**Calculation results for sheets that contain zirconium, mean nearest-neighbour distance and layer spacing**

The table covers 11 sheets that contain zirconium. Its columns give the mean nearest-neighbour distance and layer spacing. Every value comes from a calculation with SevenNet-0+D3(BJ) in SevenNet.

| crystal | form | mean nearest-neighbour distance (Å) | layer spacing (Å) |
|---|---|---|---|
| Zr2PtSnS8 | 2 layers | 2.4742 | 5.4858 |
| ZrSnS4 | 4 layers | 2.5734 | 5.6690 |
| ZrHfSn2S8 | 2 layers | 2.5588 | 5.7074 |
| ZrHf2S6 | 2 layers | 2.5427 | 5.7308 |
| ZrSnSe3S | 2 layers | 2.6464 | 5.8847 |
| ZrMo2O8 | 2 layers | 1.8091 | 5.9027 |
| ZrHf2Se4S2 | 2 layers | 2.5948 | 5.9261 |
| ZrHf3Se8 | 2 layers | 2.6728 | 6.0212 |
| ZrS2 | turned 180°, S over S | 2.5675 | 6.2707 |
| ZrPbBr6 | 2 layers | 2.6972 | 6.3034 |
| ZrNCl | 2 layers | 2.3496 | 9.2347 |

No clear trend links the layer spacing to the mean nearest-neighbour distance in these crystals. For ZrPbBr6, the mean nearest-neighbour distance is 2.6972 Å. No other crystal here reaches that. At the other end stands ZrMo2O8, with 1.8091 Å.